For 9 crystals of space group C2, the density, effective hole mass and mean nearest-neighbour distance were calculated in CP2K at the LDA level and are listed in the table.

| crystal | density (g/cm³) | hole mass (mₑ) | mean nearest-neighbour distance (Å) |
|---|---|---|---|
| SnC3O8 | 4.305 | 3.0 | 1.4163 |
| Ge2CO6 | 4.408 | 3.9 | 1.5296 |
| SiO2 | 2.013 | 4.8 | 1.6086 |
| ScInSi2O7 | 4.321 | 2.2 | 1.7048 |
| Ga4N3F3 | 5.949 | 1.1 | 1.9403 |
| MgZn2CdO4 | 5.248 | 0.6 | 1.9643 |
| CaMg5N4 | 2.832 | 0.4 | 2.1056 |
| Sc3Ga2InN6 | 6.156 | 0.5 | 2.1525 |
| Mg2Ge2AsP3 | 3.405 | 0.2 | 2.3720 |

Crystals with a larger mean nearest-neighbour distance mostly have a smaller effective hole mass. SiO2 goes against this tendency. Its mean nearest-neighbour distance is larger than that of SnC3O8 (1.6086 Å against 1.4163 Å), yet its effective hole mass is larger (4.8 mₑ against 3.0 mₑ). Averaged over the 5 crystals that contain oxygen, the effective hole mass is 2.9 mₑ. For the rest it is 0.6 mₑ. The largest effective hole mass in the table belongs to SiO2 (4.8 mₑ), the smallest to Mg2Ge2AsP3 (0.2 mₑ).